# Results for films that contain molybdenum: work function and density of states near the Fermi level

Calculations with LDA, run in CP2K 2026.2, provide the work function and density of states near the Fermi level of the 14 films that contain molybdenum below. A separate method, PBEsol, supplies the relaxed crystal structures used here.

```
crystal         crystal structure    film  work function (eV)  DOS within 0.2 eV of the Fermi level (states/eV per atom)
TiMoSi2(010)                P-6m2   8.8 Å                 4.0                                                       0.83
AlMoSi(0001)               P3_212  11.0 Å                 4.5                                                       0.65
CrMoCN(11-20)                P3m1   8.3 Å                 4.6                                                       0.51
MoSiGe(110)                  I4mm  11.5 Å                 4.6                                                       0.53
VMoC(100)                   I-4m2   4.2 Å                 4.7                                                       0.99
TiMoN2(10-10)               P-3m1   7.4 Å                 4.7                                                       0.57
Ti2AlMo(110)              Heusler   6.7 Å                 4.7                                                       1.12
Fe2MoB4(001)                 Immm   6.3 Å                 4.7                                                       0.57
MoGe2(100)                   Pnma   9.5 Å                 5.0                                                       0.58
MoAs(11-20)              P6_3/mmc   8.3 Å                 5.0                                                       0.67
Ni3Mo2P(10-10)           P6_3/mmc  12.2 Å                 5.0                                                       1.08
MoSi2(100)                 I4/mmm   4.8 Å                 5.1                                                       0.84
MoSi(001)                   P2_13   4.8 Å                 5.1                                                       0.68
MoB2(11-20)                  R-3m   7.5 Å                 5.2                                                       0.44
```

Of all entries, Ti2AlMo(110) has the highest density of states near the Fermi level (1.12 states/eV per atom) and MoB2(11-20) the lowest density of states near the Fermi level (0.44 states/eV per atom). The table reveals no clear link between the work function and the density of states near the Fermi level.